### Lattice parameter b and lattice parameter c of crystals of space group Pnma that contain palladium

Below are the lattice parameter b and lattice parameter c of 6 crystals of space group Pnma that contain palladium, all calculated in GPAW at the PBEsol level.

```
crystal,b (Å),c (Å)
PdSi,3.4575,6.0843
Pd2Si,3.6972,7.2995
HfPdSi,3.8594,7.5305
PdSn,3.9260,6.2977
PdGe,3.5701,6.2026
GaPd2,4.0484,7.7767
```

The largest lattice parameter c belongs to GaPd2 (7.7767 Å), the smallest to PdSi (6.0843 Å). The lattice parameter b mostly rises with the lattice parameter c: a larger lattice parameter c tends to come with a larger lattice parameter b. Compare Pd2Si and PdSn: the lattice parameter c is 7.2995 Å against 6.2977 Å, so larger for Pd2Si, but the lattice parameter b of Pd2Si, 3.6972 Å, is smaller than the 3.9260 Å of PdSn.